**Data brief on crystals of space group P4/mmm: densities**

For 12 crystals of space group P4/mmm, I give the densities below. These are calculated values, obtained with PBE as implemented in the unnamed code. Unlike the other columns, the mean atomic mass follows from the formula alone.

```
crystal,density (g/cm³),mean atomic mass (u)
AlBN,2.41,17.3
KNb3O,6.15,66.8
TaAgC,9.59,100.3
MoH4,3.60,20.0
CsBe,2.78,71.0
Ta4Mo,8.77,163.9
B,2.12,10.8
WMoGe4,10.24,95.1
Tl2F,5.39,142.6
I,3.92,126.9
CsPtS,7.37,120.0
AlGa2As3,3.35,65.2
```

Of all entries, WMoGe4 shows the highest density, 10.24 g/cm³. At the other end is B, with 2.12 g/cm³. As a rule, the mean atomic mass is higher where the density is higher, with some exceptions. WMoGe4 and Tl2F do not fit the tendency. With 10.24 g/cm³ against 5.39 g/cm³, WMoGe4 has the higher density, while its mean atomic mass of 95.1 u is lower than the 142.6 u of Tl2F. Density follows from mean atomic mass divided by volume per atom. For Tl2F the volume per atom, 43.9 Å³, exceeds that of WMoGe4, 15.4 Å³, by more than its mass exceeds that of WMoGe4, so Tl2F ends up the less dense crystal. For the 3 entries that contain molybdenum, the mean density comes to 7.54 g/cm³. For the others it is 4.79 g/cm³. Volumes from PBE are usually slightly larger than measured ones, which makes the densities slightly too low.